# Summary of bulk modulus, transverse speed of sound, longitudinal speed of sound and mean nearest-neighbour distance for crystals of space group P-43m

The table lists the bulk modulus, transverse speed of sound, longitudinal speed of sound and mean nearest-neighbour distance of 10 crystals of space group P-43m, calculated with PET-OMAD-S in UPET.

| crystal | bulk modulus (GPa) | transverse speed of sound (km/s) | longitudinal speed of sound (km/s) | mean nearest-neighbour distance (Å) |
|---|---|---|---|---|
| Zn3BeS4 | 80 | 3.210 | 5.9 | 2.1980 |
| Si4Ge3Sn | 71 | 3.170 | 5.5 | 2.4333 |
| Zr3HfNi4Sn4 | 126 | 2.845 | 5.0 | 2.6221 |
| Zn4S3O | 88 | 2.749 | 5.4 | 2.1365 |
| Zn3BeSe4 | 65 | 2.546 | 4.6 | 2.3219 |
| NbV3Fe4Sb4 | 160 | 2.299 | 5.1 | 2.4923 |
| Zn3BeTe4 | 52 | 2.200 | 4.0 | 2.5232 |
| Zn3HgSe4 | 59 | 1.974 | 3.8 | 2.4740 |
| Mg3CdTe4 | 39 | 1.532 | 3.5 | 2.7894 |
| Cd4AgAu3Sb4 | 76 | 1.128 | 3.1 | 2.8367 |

- A larger mean nearest-neighbour distance mostly goes with a lower longitudinal speed of sound.
- The tendency does not hold for Zr3HfNi4Sn4 compared with Zn3HgSe4. With mean nearest-neighbour distance values of 2.6221 Å and 2.4740 Å, their longitudinal speeds of sound are 5.0 km/s and 3.8 km/s, so the longitudinal speed of sound of Zr3HfNi4Sn4 is higher.
- A similar mean nearest-neighbour distance does not imply a similar longitudinal speed of sound: NbV3Fe4Sb4 and Zn3HgSe4, with 2.4923 Å and 2.4740 Å, have a longitudinal speed of sound of 5.1 km/s and 3.8 km/s, respectively.